Below, 18 crystals that contain nickel are listed together with their bulk modulus, elastic constant C33, transverse speed of sound and longitudinal speed of sound, which were obtained from MACE-MPA-0 calculations in MACE.

| crystal | structure | bulk modulus (GPa) | C33 (GPa) | transverse speed of sound (km/s) | longitudinal speed of sound (km/s) |
|---|---|---|---|---|---|
| Hf2MnNi | P4/mmm | 132.8 | 184.9 | 2.294 | 4.22 |
| Mn2NiPdSb2 | R3m | 97.0 | 158.0 | 2.180 | 4.36 |
| In2CoNi | P4/mmm | 122.3 | 159.5 | 2.253 | 4.47 |
| AlNiCuAg | P4mm | 113.9 | 129.1 | 2.258 | 4.61 |
| Nb2NiIrSi2 | R-3m | 134.4 | 210.0 | 2.222 | 4.77 |
| Fe3CoNiPt | P4mm | 183.3 | 239.4 | 2.626 | 5.14 |
| GdAl3Ni | I4mm | 84.1 | 156.6 | 3.037 | 5.27 |
| Co2NiPt | P4/mmm | 215.4 | 328.2 | 3.036 | 5.43 |
| MgNi4S6 | R-3 | 98.3 | 152.9 | 2.464 | 5.46 |
| Ni2Ir7 | P-31m | 353.0 | 583.9 | 2.986 | 5.48 |
| Ni3Pd | P-6m2 | 194.4 | 321.4 | 2.826 | 5.56 |
| Al4NiPt | I422 | 136.0 | 246.4 | 2.825 | 5.59 |
| Al2Ni3Cu | P-6m2 | 158.2 | 316.6 | 3.033 | 5.95 |
| FeCoNi2 | I-4m2 | 192.6 | 282.3 | 3.307 | 6.08 |
| NiRh2 | P-3m1 | 248.7 | 434.5 | 3.308 | 6.10 |
| Ni3IrSi8 | R-3m | 164.1 | 253.7 | 2.684 | 6.13 |
| ZrNiO3 | R-3 | 151.0 | 217.2 | 3.520 | 6.61 |
| FeNi3Si4 | R3 | 205.6 | 315.7 | 3.763 | 7.10 |

The elastic constant C33 ranges from 129.1 GPa for AlNiCuAg to 583.9 GPa for Ni2Ir7. Crystals with a higher elastic constant C33 tend to have a higher bulk modulus as well. One exception is given by Mn2NiPdSb2, whose elastic constant C33 (158.0 GPa) is higher than that of AlNiCuAg (129.1 GPa) while its bulk modulus (97.0 GPa) is lower than that of AlNiCuAg (113.9 GPa). A further exception is found for Al2Ni3Cu and Fe3CoNiPt: the elastic constant C33 of Al2Ni3Cu is higher (316.6 GPa against 239.4 GPa), yet its bulk modulus is lower (158.2 GPa against 183.3 GPa). The mean elastic constant C33 is 349.2 GPa for the 3 crystals that contain iridium and 242.8 GPa for all others.